Below you will find mean nearest-neighbour distance and band gap of 7 crystals that contain caesium. The numbers come from PBEsol calculations run in GPAW.

```
crystal                 mean nearest-neighbour distance (Å)  band gap (eV)
Cs2AuBiBr6 (P4/mmm)                                   2.984            0.0
CsLaHf2Se6 (P-6m2)                                    2.816            0.0
CsGeI2Br (Pmm2)                                       2.974            0.5
Cs2SnPbBr6 (I4/mmm)                                   3.133            0.8
Cs2TiCu2Se4 (P4_2/mcm)                                2.685            1.3
CsInBrCl (P4mm)                                       3.381            2.5
CsRbZrF6 (P-3m1)                                      2.228            7.1
```

CsInBrCl comes out on top for mean nearest-neighbour distance with 3.381 Å, while CsRbZrF6 sits at the bottom with 2.228 Å. We could not find any clear link between mean nearest-neighbour distance and band gap in these results.

One thing to remember: calculated with PBEsol, band gaps are usually smaller than measured.